For each of 12 crystals of space group P-3m1 the table gives basal-plane Drude plasma energy and volume per atom from PBEsol calculations run in VASP.

```
crystal	basal-plane Drude plasma energy (eV)	volume per atom (Å³)
Cu3Pt2	2.614	14.80
ZrTi	3.555	19.55
Hf3C2N	5.921	11.95
CaAl2Si2	2.600	20.64
La3Sb2S	3.087	30.36
HfAl2Ru3	4.591	14.31
CuRh	7.015	12.62
PdRh	7.359	14.00
SrCa2Hg3	5.128	27.34
ScTi2Ru3	5.397	14.65
Ti3MoSi2	3.075	14.48
RhRu2	7.962	13.38
```

Sorting by basal-plane Drude plasma energy roughly reverses the order by volume per atom, with smaller volumes per atom mostly among crystals of higher basal-plane Drude plasma energy. The tendency fails for SrCa2Hg3 compared with Ti3MoSi2. Its basal-plane Drude plasma energy is higher (5.128 eV against 3.075 eV), but its volume per atom is larger (27.34 Å³ against 14.48 Å³). Likewise, La3Sb2S has a higher basal-plane Drude plasma energy than Cu3Pt2 (3.087 eV vs. 2.614 eV), while its volume per atom is larger (30.36 Å³ vs. 14.80 Å³). If the table is split, the 3 crystals that contain rhodium come to a mean volume per atom of 13.33 Å³, the rest to 18.68 Å³. Of all entries, La3Sb2S reaches the largest volume per atom, 30.36 Å³, while Hf3C2N has the smallest volume per atom, 11.95 Å³.